### Results for minimum optical phonon frequency and density of crystals that contain oxygen

Calculated values of the minimum optical phonon frequency and density are given below for 8 crystals that contain oxygen. They were obtained with r2SCAN+D3(BJ), using VASP.

| crystal | min. optical phonon at Γ (cm⁻¹) | density (g/cm³) |
|---|---|---|
| PdO2 (CdI2 type) | 512.78 | 6.823 |
| SnO2 (CdI2 type) | 422.04 | 6.281 |
| TaO2 (CdI2 type) | 316.53 | 9.454 |
| HfO2 (CdI2 type) | 293.95 | 8.511 |
| P2O3 (Fd-3m) | 95.66 | 2.220 |
| HgO (Pnma) | 37.46 | 11.086 |
| Bi2O3 (Fd-3m) | 36.38 | 8.850 |
| AgNO2 (Imm2) | 29.89 | 4.942 |

Within this set of crystals, the density shows no evident dependence on the minimum optical phonon frequency. At one end of the range lies HgO, with a density of 11.086 g/cm³, and at the other end lies P2O3, with a density of 2.220 g/cm³.